Calculations with MACE-MPA-0 in MACE 0.3.16 gave maximum shift of a host atom and defect formation energy for 10 germanium interstitials in crystals that contain germanium. The table collects the results.

```
crystal	crystal structure	defect	max. shift of a host atom (Å)	defect formation energy (eV)
Al2Ga2GeO8	C2/m	Ge interstitial, cell of 27 atoms	2.2	3.8
Si11Ge	P3m1	Ge interstitial, cell of 49 atoms	1.5	3.0
MgGeN2	P3m1	Ge interstitial, +1.6% biaxial strain in the (0001) plane, cell of 37 atoms	1.4	5.1
Si3Ge	P3m1	Ge interstitial, cell of 37 atoms	1.2	3.2
Si5Ge3	P3m1	Ge interstitial, cell of 33 atoms	1.1	2.9
Si6GeC5	Pmm2	Ge interstitial, cell of 49 atoms	0.9	4.5
SiGe3	P6_3mc	Ge interstitial, cell of 33 atoms	0.1	2.5
Ge	diamond	Ge interstitial, cell of 33 atoms	0.1	2.7
SiGe7	Pmm2	Ge interstitial, cell of 33 atoms	0.1	2.7
SiGe	P3m1	Ge interstitial, cell of 33 atoms	0.1	2.6
```

At 5.1 eV, the Ge interstitial in MgGeN2 has the highest defect formation energy in the table. At the other end stands the Ge interstitial in SiGe3, with 2.5 eV. The table shows a tendency. As the defect formation energy grows, the maximum shift of a host atom mostly grows as well. Compare the Ge interstitial in Si6GeC5 with the Ge interstitial in Si11Ge. The defect formation energy of the Ge interstitial in Si6GeC5 is higher: 4.5 eV against 3.0 eV. The maximum shift of a host atom of the Ge interstitial in Si6GeC5 is smaller: 0.9 Å against 1.5 Å. In the table, 7 crystals contain silicon. Their mean defect formation energy is 3.1 eV, against 3.9 eV for the rest. Each defect is neutral. Atoms added or removed are taken from or given to the pure elements.